We calculated the mean nearest-neighbour distance, lattice parameter b, density and lattice parameter c of 6 crystals of space group Amm2 that contain silver with r2SCAN, using GPAW, and collected the results in the table below.

```
crystal,mean nearest-neighbour distance (Å),b (Å),density (g/cm³),c (Å)
Li3AgPd2H4,1.810,4.4470,5.528,10.5199
Y2Mg3Ag5,2.753,6.6355,5.924,10.8213
LiAg3Pd2H4,1.815,4.5897,8.070,10.7025
Zn3Ag5,2.788,5.7467,9.503,9.6659
CuAg4AuSn2,2.868,5.8711,10.572,10.5829
AgAu2Sb,2.839,6.9010,13.015,9.8350
```

The extremes of the lattice parameter b were 6.9010 Å for AgAu2Sb and 4.4470 Å for Li3AgPd2H4. The lattice parameter b tended to rise with the mean nearest-neighbour distance. Against this tendency, the mean nearest-neighbour distance of Zn3Ag5 (2.788 Å) exceeded that of Y2Mg3Ag5 (2.753 Å), while the lattice parameter b of Zn3Ag5, at 5.7467 Å, was smaller than that of Y2Mg3Ag5, at 6.6355 Å.